# Table of density of states near the Fermi level, formation energy and volume per atom for crystals of space group P4/mmm

This table collects density of states near the Fermi level, formation energy and volume per atom for 8 crystals of space group P4/mmm, all obtained from PBEsol calculations in VASP 6.6.1.

<table>
<tr><th>crystal</th><th>DOS within 0.2 eV of the Fermi level (states/eV per atom)</th><th>formation energy (eV/atom)</th><th>volume per atom (Å³)</th></tr>
<tr><td>Sr2ScVO6</td><td>0.120</td><td>-2.9951</td><td>12.28</td></tr>
<tr><td>Al2RhMo</td><td>0.569</td><td>-0.4981</td><td>14.03</td></tr>
<tr><td>BaZr3O6</td><td>0.530</td><td>-2.8231</td><td>13.95</td></tr>
<tr><td>In5Ag</td><td>0.415</td><td>0.0018</td><td>23.64</td></tr>
<tr><td>Mg2ZnGeO4</td><td>0.072</td><td>-1.8529</td><td>10.54</td></tr>
<tr><td>PbSb</td><td>0.617</td><td>0.1014</td><td>30.50</td></tr>
<tr><td>TiNbAl5Mo</td><td>0.597</td><td>-0.2755</td><td>15.60</td></tr>
<tr><td>Ga2Ni2N</td><td>0.545</td><td>0.2626</td><td>12.19</td></tr>
</table>

Most crystals with a larger volume per atom also show a higher density of states near the Fermi level. In5Ag departs from the tendency relative to Al2RhMo: a larger volume per atom (23.64 Å³ against 14.03 Å³) with a lower density of states near the Fermi level (0.415 states/eV per atom against 0.569 states/eV per atom). For the 3 crystals that contain oxygen, the mean density of states near the Fermi level is 0.241 states/eV per atom, compared with 0.549 states/eV per atom for the others.

The calculations do not address whether these crystals can all be made. Some have not been made.